Calculated formation energy and net spin moment per atom of crystals that contain oxygen

The table lists the formation energy and net spin moment per atom of 17 crystals that contain oxygen, as calculated at the PBE+U level with VASP 6.6.1. The mean atomic mass was determined from the formula of each crystal, not from the calculations.

```
crystal                 formation energy (eV/atom)  mean atomic mass (u)  net moment per atom (μB)
GdSiNO2 (P6_3/mcm)                           −1.80                  46.3                      1.34
Rb2Mn3O7 (P-42_1m)                           −1.75                  37.3                      0.75
BaSr2Mn2O6 (I4/mmm)                          −2.61                  47.1                      0.73
CaScMn2O6 (Pmn2_1)                           −2.73                  29.1                      0.70
V6Mn2NiO18 (P-1)                             −2.23                  28.2                      0.44
LiFeWO4 (P4_322)                             −2.02                  44.4                      0.43
RbTa2MnO7 (Pmc2_1)                           −2.82                  55.8                      0.36
V4Cr2O13 (Fmmm)                              −2.21                  27.1                      0.32
V2PdO4 (Imma)                                −1.81                  38.9                      0.29
MnTlNiO4 (Imma)                              −1.46                  54.6                      0.28
Ba3Ta2CrO9 (C2/m)                            −3.28                  64.7                      0.27
Rb2VOF4 (Cmcm)                               −3.00                  39.2                      0.12
Li4TiCr3O8 (C2/m)                            −2.52                  22.5                      0.12
Mg2Nb2Ni2O9 (P-3c1)                          −2.60                  33.1                      0.00
Ba3MgVO6 (C2/c)                              −2.93                  53.0                      0.00
NaTlNi2O3 (P2_12_12_1)                       −1.05                  56.1                      0.00
Ni2Te3O8 (C2/c)                              −1.46                  48.3                      0.00
```

Of all entries, NaTlNi2O3 has the highest formation energy and Ba3Ta2CrO9 the lowest, with −1.05 eV/atom and −3.28 eV/atom respectively. No systematic dependence of the formation energy on the net spin moment per atom can be discerned from these data. A mean formation energy of −2.94 eV/atom is obtained for the 3 crystals that contain barium, compared with −2.10 eV/atom for the rest.